For 12 crystals that contain tungsten I calculated the elastic constant C12, density and transverse speed of sound with MACE-MPA-0, using MACE, and collected the results below.

| crystal | C12 (GPa) | density (g/cm³) | transverse speed of sound (km/s) |
|---|---|---|---|
| PtRuW6 (P4/mmm) | 251.16 | 18.570 | 1.459 |
| Zn12WMo (R-3m) | 89.69 | 7.775 | 2.834 |
| TaRhWMo (F-43m) | 272.94 | 14.697 | 1.933 |
| TaW (CsCl type) | 206.76 | 17.726 | 2.308 |
| PdWGe (P-62m) | 201.74 | 13.409 | 2.214 |
| TaVWSi6 (I4mm) | 175.15 | 7.931 | 4.211 |
| Hf4WSi5 (R-3m) | 71.45 | 9.442 | 2.202 |
| WSi2 (I4/mmm) | 210.62 | 9.833 | 4.531 |
| HfTa2WC4 (R3m) | 218.50 | 14.292 | 3.726 |
| TaW2Mo (P4/mmm) | 289.40 | 16.351 | 2.737 |
| WMoSiC (P3m1) | 159.00 | 10.646 | 2.841 |
| ZrNbWC3 (P3m1) | 198.07 | 9.702 | 4.115 |

The density runs from 7.775 g/cm³ for Zn12WMo up to 18.570 g/cm³ for PtRuW6. On the whole, elastic constant C12 goes up with density: where the density is higher, the elastic constant C12 tends to be higher too. This does not hold for PtRuW6 and TaW2Mo, though: the density of PtRuW6 is higher (18.570 g/cm³ compared with 16.351 g/cm³), yet its elastic constant C12 is lower than that of TaW2Mo (251.16 GPa compared with 289.40 GPa). The 4 crystals that contain silicon have a mean density of 9.463 g/cm³, the others one of 14.065 g/cm³.